**Table of calculated effective hole mass, band gap and mean nearest-neighbour distance for crystals that contain oxygen**

Listed below are the effective hole mass, band gap and mean nearest-neighbour distance of 10 crystals that contain oxygen, as calculated with vdW-DF-C09 using SIESTA 5.4.2.

\begin{tabular}{lrrrr}
\hline
crystal & structure & hole mass (mₑ) & band gap (eV) & mean nearest-neighbour distance (Å) \\
\hline
MgSc2SiO6 & P-6m2 & 1.6 & 1.946 & 1.8836 \\
HfTiPb2O6 & P4mm & 0.5 & 1.780 & 2.0949 \\
Al2GaInO6 & P-3m1 & 1.4 & 2.471 & 1.9258 \\
BaSbO3 & R-3 & 0.6 & 0.400 & 2.2115 \\
TaSbO5 & Pm & 1.9 & 0.593 & 1.9388 \\
CuBiO2 & Immm & 1.4 & 0.452 & 1.9340 \\
Ca2ZnWO6 & P2\_1/c & 0.8 & 3.111 & 2.0189 \\
TiGe2O6 & C2/c & 2.1 & 3.049 & 1.7838 \\
CrClO & Pmmn & 0.7 & 0.502 & 2.0785 \\
Ge2SnO6 & C2/c & 2.6 & 1.633 & 1.8070 \\
\hline
\end{tabular}

The effective hole masses and mean nearest-neighbour distances in the table are broadly anticorrelated: crystals with a larger effective hole mass mostly show a smaller mean nearest-neighbour distance. This trend is not followed by TaSbO5 and Al2GaInO6. For TaSbO5, the effective hole mass is 1.9 mₑ and the mean nearest-neighbour distance is 1.9388 Å, while for Al2GaInO6 they are 1.4 mₑ and 1.9258 Å. Thus the effective hole mass of TaSbO5 is larger, but its mean nearest-neighbour distance is larger. The mean nearest-neighbour distance is largest for BaSbO3 (2.2115 Å) and smallest for TiGe2O6 (1.7838 Å).